This table gives computed density, volume per atom and lattice parameter c for 11 crystals of space group Pmn2_1 that contain nitrogen. The calculations used PET-OMAD-S as implemented in UPET.

```
crystal  density (g/cm³)  volume per atom (Å³)  c (Å)
TaNb2N3           10.616                10.657  5.082
HfTiN              9.857                13.497  4.984
HfTi3N2            7.578                12.786  5.016
TiNbN              6.815                12.571  4.822
Zn3MoN4            6.024                11.994  5.287
In2PN              5.744                19.848  6.192
InAlN2             5.530                12.749  5.297
Ga2PN              5.026                15.234  5.696
B2AsN              4.879                 9.406  4.842
B2PN               3.244                 8.522  4.694
Al2PN              2.820                14.568  5.511
```

TaNb2N3 has the highest density in the table, at 10.616 g/cm³. Al2PN has the lowest, at 2.820 g/cm³. The lattice parameter c and the density show no clear relation in this table.